For 12 crystals that contain cadmium we have calculated the density and volume per atom with PBE, using VASP 6.6.1, and the results are collected in the following table. Unlike the other columns, the mean atomic mass is not calculated but follows from the formula alone.

| crystal | mean atomic mass (u) | density (g/cm³) | volume per atom (Å³) |
|---|---|---|---|
| Cd3NiO (Pm-3m) | 82.4 | 7.4 | 18.5 |
| Cd2Se (F-43m) | 101.3 | 6.3 | 26.8 |
| Cd2HgTe3 (P3m1) | 134.7 | 6.1 | 36.4 |
| CdS (NiAs type) | 72.2 | 5.7 | 21.2 |
| Zn2Be5Cd2HgTe10 (Cm) | 93.9 | 5.6 | 27.6 |
| Cd3SO2 (P3m1) | 66.9 | 5.6 | 19.8 |
| Mg3Cd2Te3 (P-4m2) | 85.1 | 5.4 | 25.9 |
| Be3Cd2S (R-3m) | 47.3 | 5.4 | 14.6 |
| Be2CdO3 (C2/m) | 29.7 | 5.4 | 9.2 |
| Cd3Te5 (P-4m2) | 121.9 | 5.3 | 38.2 |
| MgCd2SeS2 (P-6m2) | 65.4 | 4.2 | 25.9 |
| Mg3CdSe4 (P-6m2) | 62.7 | 3.8 | 27.1 |

The largest volume per atom in the table belongs to Cd3Te5 (38.2 Å³), the smallest to Be2CdO3 (9.2 Å³). A larger volume per atom mostly goes together with a higher mean atomic mass in this table, although some crystals depart from this. The tendency does not hold for Mg3CdSe4 and Cd3NiO. Here the crystal with the larger volume per atom, Mg3CdSe4 (27.1 Å³ against 18.5 Å³), has the lower mean atomic mass: 62.7 u against 82.4 u. It is useful to split the table. The 4 crystals that contain tellurium average 32.0 Å³ in volume per atom, while the others average 20.4 Å³.